### A table of density, maximum zone-centre phonon frequency without LO shift and volume per atom for crystals that contain tungsten

In this example we consider 6 crystals that contain tungsten. For each of them the density, maximum zone-centre phonon frequency without LO shift and volume per atom were calculated at the PBEsol level using GPAW, and the results are collected in the following table.

| crystal | structure | density (g/cm³) | max. phonon at Γ, no LO shift (cm⁻¹) | volume per atom (Å³) |
|---|---|---|---|---|
| AgW | CsCl type | 15.13 | 159.1 | 16.007 |
| TaW2 | P-3m1 | 18.72 | 194.2 | 16.222 |
| Ru3W | Pmmm | 14.49 | 206.1 | 13.954 |
| NbW2 | P-3m1 | 15.78 | 241.3 | 16.159 |
| WS3 | P4/nmm | 3.99 | 536.5 | 29.136 |
| WTeO6 | P4mm | 6.24 | 991.1 | 13.544 |

We find no clear connection between maximum zone-centre phonon frequency without LO shift and volume per atom among these crystals. Among these crystals, the volume per atom is largest for WS3 and smallest for WTeO6, with values of 29.136 Å³ and 13.544 Å³ respectively.